**The effective hole mass, band gap and effective electron mass of crystals that contain silicon**

Here the calculated effective hole mass, band gap and effective electron mass are shown for 9 crystals that contain silicon. The values come from PW91 calculations carried out in VASP. The crystal structures used here were relaxed beforehand with PBE. The mean atomic mass is taken from the formula of each crystal and does not come from the calculations.

| crystal | structure | hole mass (mₑ) | band gap (eV) | electron mass (mₑ) | mean atomic mass (u) |
|---|---|---|---|---|---|
| Si5Sn3 | C2/c | 0.158 | 0.49 | 0.150 | 62 |
| Si5C3 | C2/c | 0.419 | 0.45 | 0.293 | 22 |
| Si4SnC5 | R3m | 0.611 | 1.08 | 0.393 | 29 |
| SnSiO4 | Cmmm | 1.409 | 1.85 | 0.259 | 35 |
| HfSiO4 | Cmmm | 1.741 | 1.77 | 0.517 | 45 |
| ZrSiO4 | Cmmm | 1.759 | 1.41 | 0.579 | 31 |
| Hf2SiSnO8 | Pc | 2.081 | 2.82 | 0.459 | 53 |
| Hf2SiSnO8 | P-1 | 2.096 | 2.81 | 0.456 | 53 |
| HfSiO4 | P2_1/c | 2.154 | 3.06 | 1.432 | 45 |

Across most of the table, the crystals with a larger effective hole mass are also the ones with a larger effective electron mass. This does not hold for Hf2SiSnO8 (P-1) and HfSiO4 (Cmmm). Although Hf2SiSnO8 (P-1) has the larger effective hole mass of the two (2.096 mₑ against 1.741 mₑ), its effective electron mass is smaller, at 0.456 mₑ against 0.517 mₑ.